# Calculated maximum atomic spin moment and density of states near the Fermi level for point defects in crystals that contain oxygen

I calculated the maximum atomic spin moment and density of states near the Fermi level of 7 point defects in crystals that contain oxygen with r2SCAN+rVV10. The program used was the unnamed code. The results are collected in the table. The structures used here come from an earlier relaxation with PBEsol.

```
crystal     crystal structure                            defect  max. spin moment of an atom (μB)  DOS within 0.4 eV of the Fermi level (states/eV per atom)
Ba2NbFeO6              P4/mmm        Pb-doped, cell of 30 atoms                             3.796                                                      0.108
Cr2FeO4                spinel      Cr vacancy, cell of 27 atoms                             3.532                                                      0.172
CaFeSO                 P6_3mc      Fe vacancy, cell of 31 atoms                             3.269                                                      0.252
NiCuO4                   Imma        Cr-doped, cell of 24 atoms                             0.562                                                      0.258
FeRuBi2O6                  R3        Pb-doped, cell of 40 atoms                             3.707                                                      0.272
MnO2                 P4_2/mnm  O interstitial, cell of 25 atoms                             2.368                                                      0.072
Ba2Mn2Bi2O           P6_3/mmc                            25% Ga                             3.736                                                      0.191
```

Among these crystals, the density of states near the Fermi level is highest for Pb-doped FeRuBi2O6, with 0.272 states/eV per atom. It is lowest for the O interstitial in MnO2, with 0.072 states/eV per atom. Knowing the maximum atomic spin moment of a crystal in this table does not help much to guess its density of states near the Fermi level. Compare Pb-doped FeRuBi2O6 and Ba2Mn2Bi2O with 25% Ga. Their maximum atomic spin moment is almost the same, 3.707 μB and 3.736 μB. Their density of states near the Fermi level is not, with 0.272 states/eV per atom for Pb-doped FeRuBi2O6 and 0.191 states/eV per atom for Ba2Mn2Bi2O with 25% Ga.